# Films with (100) faces: electron affinity, ionisation energy and minimum direct gap

The electron affinity, ionisation energy and minimum direct gap given here for 13 films with (100) faces are computed values. They come from PBEsol calculations carried out with GPAW. Before these calculations, all structures had been relaxed with PBE.

```
crystal         crystal structure             film  electron affinity (eV)  ionisation energy (eV)  minimum direct gap (eV)
MgZnF4(100)                  Cmmm           13.4 Å                     4.8                   9.016                    4.373
SiGeO4(100)               P-42_1m            6.5 Å                     5.6                   8.460                    2.852
AlGaO3(100)                  C2/m           17.7 Å                     3.9                   6.895                    2.951
TiSnPb2O6(100)               I4/m           11.4 Å                     4.0                   5.901                    2.017
ZnGeN2(100)                Pna2_1            8.3 Å                     4.5                   5.597                    1.181
Ga4InP5(100)                 Imm2            7.9 Å                     4.1                   5.388                    1.266
Ga2InAsP2(100)               Imm2            8.1 Å                     4.0                   5.170                    1.336
ZrO2(100)                P4_2/nmc            9.1 Å                     2.3                   5.131                    3.022
NaLiC2(100)                  Imm2            6.1 Å                     1.7                   5.032                    3.348
GaIn2As3(100)                Imm2            8.5 Å                     4.0                   4.882                    0.927
AlGa2SbP2(100)              I-4m2            4.1 Å                     3.8                   4.775                    0.933
Si5Ge(100)                   Imm2  5.8 Å, H-capped                     3.3                   4.723                    1.465
SnPbSe2(100)               P4/nmm            6.5 Å                     3.9                   4.458                    1.015
```

- Of all crystals listed, SiGeO4(100) has the largest electron affinity (5.6 eV). NaLiC2(100) has the smallest electron affinity (1.7 eV).
- There is a tendency for ionisation energy and electron affinity to move in the same direction. Crystals with a higher ionisation energy mostly show a larger electron affinity.
- NaLiC2(100) and SnPbSe2(100) run against this trend. NaLiC2(100) has the higher ionisation energy (5.032 eV against 4.458 eV). Yet its electron affinity is smaller, at 1.7 eV against 3.9 eV.
- In ionisation energy, Ga2InAsP2(100) and ZrO2(100) are almost the same, with 5.170 eV and 5.131 eV. In electron affinity, they differ markedly, with 4.0 eV and 2.3 eV.